**Calculated substitution energy, change in volume per atom and distance to the site's neighbours of zinc-doped crystals that contain selenium**

What follows is a table of substitution energy, change in volume per atom and distance to the site's neighbours for 7 zinc-doped crystals that contain selenium, computed with SevenNet at the SevenNet-0+D3(BJ) level.

```
crystal     crystal structure                                                              defect  substitution energy (eV)  change in volume (%)  mean distance to neighbours (Å)
Ga4Se3S                  P3m1  Zn-doped, +2% biaxial strain in the (0001) plane, cell of 32 atoms                     0.588                  -0.5                             2.46
Ga4TeSe3                 P3m1                                          Zn-doped, cell of 32 atoms                     0.552                   0.0                             2.58
Ga3InSe4                 P3m1                                          Zn-doped, cell of 32 atoms                     0.547                  -0.1                             2.47
GaInSe2                 P-6m2                                          Zn-doped, cell of 32 atoms                     0.397                  -0.8                             2.51
GaAgSe2                 I-42d                                          Zn-doped, cell of 40 atoms                     0.335                  -0.2                             2.44
In4TeSe2S                P3m1                                          Zn-doped, cell of 32 atoms                     0.325                  -0.9                             2.54
MgCd5TeSe5                 Cm                                          Zn-doped, cell of 36 atoms                    -0.111                  -1.3                             2.49
```

Among the crystals listed, the largest change in volume per atom belongs to Zn-doped Ga4TeSe3 (0.0 %) and the smallest change in volume per atom to Zn-doped MgCd5TeSe5 (-1.3 %). Looking at the substitution energy and the change in volume per atom side by side, the two tend to increase together: a higher substitution energy mostly comes with a larger change in volume per atom. An example that runs the other way is Zn-doped Ga4Se3S, whose substitution energy of 0.588 eV is higher than the 0.547 eV of Zn-doped Ga3InSe4, while its change in volume per atom, -0.5 %, is smaller than the -0.1 % found for Zn-doped Ga3InSe4.

The defects considered here are neutral, with energies given for atoms exchanged with the pure elements.